# Calculated band gaps for crystals that contain sulfur

Below you'll find 15 crystals that contain sulfur with their band gaps. These are calculated values. The method was MN15, run in VASP 6.6.1. The structures were not relaxed with the method used here. That step was done with r2SCAN. The mean atomic mass is simply taken from the composition.

```
crystal            band gap (eV)  mean atomic mass (u)
CaSO4 (Cmcm)                 9.8                  22.7
MgSO4 (Cmcm)                 9.5                  20.1
BaSO4 (Cmcm)                 8.8                  38.9
CdSO4 (Cmcm)                 7.4                  34.7
Mg2SeS (I-42d)               5.2                  39.9
Mg2SeS (P3m1)                5.1                  39.9
Mg2SeS (P-4m2)               5.0                  39.9
Zn2AlCuS4 (I-42m)            4.8                  43.7
Mg2SeS (R-3m)                4.8                  39.9
Sn2SO3 (R-3m)                4.7                  52.9
Zn2GaCuS4 (I-42m)            4.3                  49.0
SnS2 (Fd-3m)                 3.4                  60.9
SnSO (Imma)                  3.4                  55.6
Sn4S7O (R3m)                 3.2                  59.6
TiS2 (Fd-3m)                 1.7                  37.3
```

Crystals with a higher mean atomic mass mostly have a smaller band gap. It is a tendency, not a strict rule. Zn2AlCuS4 is one case that doesn't fit. Its mean atomic mass of 43.7 u is higher than the 37.3 u of TiS2. Its band gap of 4.8 eV is larger than the 1.7 eV of TiS2.